Calculated values only: minimum direct gap and in-plane Young's modulus of 18 single layers, obtained with VASP at the LDA level.

```
crystal,minimum direct gap (eV),in-plane Young's modulus (N/m)
SnTe,0.5,54
PbTe,1.1,51
PtTe2,1.1,64
WTe2,1.2,99
BiTeCl,1.7,29
WO2,1.9,250
YTeCl,2.0,36
AsTeCl,2.1,45
ZrHfN2Cl2,2.2,135
CaSnI2F2,2.4,58
CdI2,2.6,26
GaN,2.7,116
MgO,3.6,129
MgI2,4.0,30
BN,4.6,282
ZrO2,4.8,161
HfO2,5.2,172
MgCl2,6.0,41
```

Plotted against each other, minimum direct gap and in-plane Young's modulus show no clear pattern for these crystals. Mean in-plane Young's modulus: 178 N/m for the 4 crystals that contain oxygen, 76 N/m for all others.